Computed band gaps of crystals that contain barium

The table lists the band gaps of 12 crystals that contain barium, calculated with rSCAN in Quantum ESPRESSO. All structures were relaxed with PBEsol before these calculations. We obtain the mean atomic mass from the formula, not from the calculations.

```
crystal             band gap (eV)  mean atomic mass (u)
BaCaZr2O6 (P4/mmm)          3.865                 45.59
BaTiO3 (R3m)                2.840                 46.64
Rb2BaZnF6 (P4/mmm)          4.717                 48.76
BaSrZr2O6 (P4/mmm)          3.860                 50.34
BaZrO3 (I4/mcm)             3.799                 55.31
BaO2 (I4/mmm)               2.659                 56.44
BaO2 (fluorite)             0.000                 56.44
Ba3SrSi8 (Cmmm)             0.000                 60.36
Ba2ZrHfO6 (I4/m)            3.839                 64.04
Ba2CaWS6 (I4/m)             0.373                 69.09
BaSi (Cmcm)                 0.000                 82.71
BaPt5 (P6/mmm)              0.000                185.46
```

Crystals with a higher mean atomic mass mostly have a smaller band gap. Ba2ZrHfO6 breaks the pattern relative to BaO2 (I4/mmm). Its mean atomic mass is higher (64.04 u against 56.44 u), and still its band gap is larger (3.839 eV against 2.659 eV). We split the table: the 4 crystals that contain zirconium average 3.841 eV in band gap, the others 1.324 eV.